Point defects in crystals that contain germanium: calculated change in volume per atom and distance to the site's neighbours

Below we give the change in volume per atom and distance to the site's neighbours for 12 point defects in crystals that contain germanium, as calculated with rev-vdW-DF2 in CP2K.

<table>
<tr><th>crystal</th><th>crystal structure</th><th>defect</th><th>change in volume (%)</th><th>mean distance to neighbours (Å)</th></tr>
<tr><td>GeO2</td><td>rutile</td><td>12.5% Sb</td><td>6.218</td><td>2.07</td></tr>
<tr><td>Si8GeSn3</td><td>P31m</td><td>12.5% Sb</td><td>5.432</td><td>2.79</td></tr>
<tr><td>Ge</td><td>diamond</td><td>12.5% As</td><td>3.421</td><td>2.57</td></tr>
<tr><td>Hf4Ni7Ge6</td><td>Im-3m</td><td>14.3% Pd</td><td>2.269</td><td>2.56</td></tr>
<tr><td>Si2GeC</td><td>R3m</td><td>B-doped, cell of 28 atoms</td><td>1.099</td><td>2.09</td></tr>
<tr><td>GePb</td><td>zinc blende</td><td>As-doped, cell of 32 atoms</td><td>0.641</td><td>2.84</td></tr>
<tr><td>SiGe4</td><td>R-3m</td><td>Al-doped, cell of 30 atoms</td><td>0.120</td><td>2.47</td></tr>
<tr><td>TiTaSiGe</td><td>Pmm2</td><td>12.5% Al</td><td>-0.099</td><td>2.83</td></tr>
<tr><td>GeSnPbC</td><td>R3m</td><td>14.3% Ga</td><td>-0.258</td><td>2.65</td></tr>
<tr><td>SiGe2Sn</td><td>R3m</td><td>In-doped, cell of 28 atoms</td><td>-0.301</td><td>2.62</td></tr>
<tr><td>Ge7Sn</td><td>P3m1</td><td>As-doped, cell of 32 atoms</td><td>-0.834</td><td>2.58</td></tr>
<tr><td>SiGe5Sn4</td><td>R3m</td><td>6.67% N</td><td>-3.068</td><td>2.22</td></tr>
</table>

No systematic connection between change in volume per atom and distance to the site's neighbours appears in these data. GeO2 with 12.5% Sb has the largest change in volume per atom in the table (6.218 %), and SiGe5Sn4 with 6.67% N has the smallest change in volume per atom (-3.068 %).